We calculated the densities of states near the Fermi level for 12 crystals of two elements, using PBE+D3(BJ) in Quantum ESPRESSO, and collected the results in the table that follows. The crystal structures were relaxed beforehand with PBE, and these calculations start from those structures. The mean atomic mass column is different from the others, since it comes straight from the formula rather than from any calculation.

```
crystal,structure,DOS within 0.2 eV of the Fermi level (states/eV per atom),mean atomic mass (u)
NaS,CsCl type,0.94,27.52
Ba3C,P6_3/mcm,0.93,106.00
CuS,P4_2/mmc,0.40,47.80
Au5Sb,R32,0.29,184.44
In3Au7,C2,0.28,172.32
GePb,zinc blende,0.20,139.91
NaS,NiAs type,0.76,27.52
CuAu5,R32,0.32,174.73
InAs,Pmmn,0.36,94.87
CaGe2,I4/mmm,0.44,61.78
InAs,rock salt,0.60,94.87
In3Ag7,C2,0.26,109.95
```

On the whole, the higher the mean atomic mass, the lower the density of states near the Fermi level, as a rule rather than without fail. Compare Ba3C with CuS. The mean atomic mass is higher for Ba3C (106.00 u against 47.80 u), but the density of states near the Fermi level of Ba3C is higher (0.93 states/eV per atom against 0.40 states/eV per atom). Of the crystals here, 3 contain sulfur. Their mean density of states near the Fermi level is 0.70 states/eV per atom, against 0.41 states/eV per atom for the others. Of all the crystals here, the density of states near the Fermi level is highest for NaS (CsCl type) (0.94 states/eV per atom) and lowest for GePb (0.20 states/eV per atom).